Here are 9 crystals of three elements with their maximum zone-centre phonon frequency without LO shift, Young's modulus and volume per atom. The values come from PET-OMat-S calculations run in UPET 0.3.1. Mean atomic mass is just worked out from the formula, so it isn't a computed result like the other columns.

```
crystal,mean atomic mass (u),"max. phonon at Γ, no LO shift (cm⁻¹)",Young's modulus (GPa),volume per atom (Å³)
SrZrBi2 (R-3m),149.2,147.10,46.42,32.5
Ta3NbMo4 (P4/mmm),127.4,237.88,160.62,16.9
Cu3AgPt2 (P3m1),114.8,247.03,160.75,14.2
ErNbMo4 (F-43m),107.3,321.10,141.51,18.3
Co3Ni3W2 (Pmmm),90.1,245.78,266.09,11.8
Ni2AgSn (Heusler),86.0,198.17,75.44,14.7
Si3Sn4C (Pmm2),71.4,441.01,81.02,24.7
Al4NiAu (Cccm),60.6,344.42,68.98,15.8
SiSn2O4 (spinel),47.1,763.83,69.58,14.3
```

The maximum zone-centre phonon frequency without LO shift ranges from 147.10 cm⁻¹ for SrZrBi2 up to 763.83 cm⁻¹ for SiSn2O4. There is a general tendency for the mean atomic mass to be lower where the maximum zone-centre phonon frequency without LO shift is higher, with some exceptions. Cu3AgPt2 and Ni2AgSn go against it. The maximum zone-centre phonon frequency without LO shift of Cu3AgPt2 is higher than that of Ni2AgSn (247.03 cm⁻¹ and 198.17 cm⁻¹), but the mean atomic mass of Cu3AgPt2 is higher: 114.8 u compared with 86.0 u.